The table below lists lattice parameter a and lattice parameter b for 7 crystals of space group Pmc2_1 that contain phosphorus, all calculated with SevenNet-l3i5 in SevenNet.

| crystal | a (Å) | b (Å) |
|---|---|---|
| AlGaPN | 3.4989 | 6.0834 |
| Fe2SiP | 2.9609 | 5.8900 |
| GaAlP2 | 3.8908 | 6.7304 |
| Ru2SiP | 3.0733 | 6.3761 |
| Ru2AsP | 3.1342 | 6.6456 |
| AlInP2 | 4.0404 | 7.0470 |
| In2PN | 3.8817 | 6.7056 |

A larger lattice parameter b goes, on the whole, with a larger lattice parameter a. Ru2SiP runs against this tendency: its lattice parameter b of 6.3761 Å is larger than that of AlGaPN (6.0834 Å), yet its lattice parameter a, 3.0733 Å, is smaller than the 3.4989 Å of AlGaPN. Split by whether they contain aluminium, the crystals give mean lattice parameters a of 3.8100 Å for the 3 that do and 3.2625 Å for the others. In this set the lattice parameter a is largest for AlInP2 (4.0404 Å) and smallest for Fe2SiP (2.9609 Å).